We ran PBE calculations in GPAW on 12 crystals that contain antimony and collected their density and mean nearest-neighbour distance in the table below. Keep in mind that the mean atomic mass is fixed by the formula and is not an output of the calculations.

| crystal | structure | density (g/cm³) | mean atomic mass (u) | mean nearest-neighbour distance (Å) |
|---|---|---|---|---|
| PbSbPO6 | P312 | 6.292 | 51 | 1.874 |
| NbSbO4 | Pnna | 5.434 | 46 | 1.936 |
| Al2SbAs | Pmm2 | 3.901 | 63 | 2.548 |
| FeSb | NiAs type | 8.397 | 89 | 2.573 |
| Ga4Sb3As | Cm | 5.255 | 90 | 2.599 |
| Al3Ga2InSb6 | C2 | 4.773 | 89 | 2.700 |
| SiSb | P6_3/mmc | 4.603 | 75 | 2.734 |
| In3Sb2As | I-4m2 | 5.410 | 110 | 2.784 |
| PdPtBiSb | P3m1 | 11.751 | 158 | 2.794 |
| Hg2SbCl | R3m | 6.443 | 140 | 2.816 |
| Ge2BiSbTe5 | Cm | 6.257 | 124 | 2.868 |
| AuGe2SbTe5 | P3m1 | 7.279 | 122 | 2.945 |

The largest mean nearest-neighbour distance belongs to AuGe2SbTe5, with 2.945 Å, and the smallest mean nearest-neighbour distance to PbSbPO6, with 1.874 Å. Crystals with a larger mean nearest-neighbour distance tend to have a higher mean atomic mass as well, though this is a tendency and not a strict rule. For AuGe2SbTe5 and PdPtBiSb the rule breaks down. The mean nearest-neighbour distance is 2.945 Å for AuGe2SbTe5 and 2.794 Å for PdPtBiSb, while the mean atomic mass is 122 u for AuGe2SbTe5 and 158 u for PdPtBiSb, so the mean atomic mass of AuGe2SbTe5 is lower. Although In3Sb2As and PdPtBiSb are close in mean nearest-neighbour distance (2.784 Å and 2.794 Å), they are well apart in mean atomic mass (110 u and 158 u).